**Crystals of two elements compared by minimum direct gaps**

This table gives the minimum direct gaps of 10 crystals of two elements. The figures were calculated, using HSE06 within Quantum ESPRESSO. The crystal structures had been relaxed beforehand with a different method, r2SCAN. We include the mean atomic mass for comparison, but it is derived from the formula rather than from the calculations.

| crystal | structure | mean atomic mass (u) | minimum direct gap (eV) |
|---|---|---|---|
| Mg2C3 | Pnnm | 17 | 3.519 |
| MgO | rock salt | 20 | 6.585 |
| ScN | rock salt | 29 | 1.981 |
| ScN | P6_3/mmc | 29 | 2.280 |
| ZnO | rock salt | 41 | 3.731 |
| ZrO2 | fluorite | 41 | 5.362 |
| ZnS | zinc blende | 49 | 3.233 |
| NaBr | rock salt | 51 | 5.265 |
| ZrS2 | Pca2_1 | 52 | 2.020 |
| KBr | rock salt | 60 | 5.480 |

Sorting the crystals by minimum direct gap does not bring any clear order to the mean atomic mass. The minimum direct gap hardly separates ScN (rock salt) (1.981 eV) from ZrS2 (2.020 eV). The mean atomic mass, by contrast, does: 29 u against 52 u. For the minimum direct gap, the extremes are MgO (6.585 eV) and ScN (rock salt) (1.981 eV), the former being the largest and the latter the smallest. Of the crystals in the table, 3 contain oxygen. Their minimum direct gap averages 5.226 eV, against 3.397 eV for the others.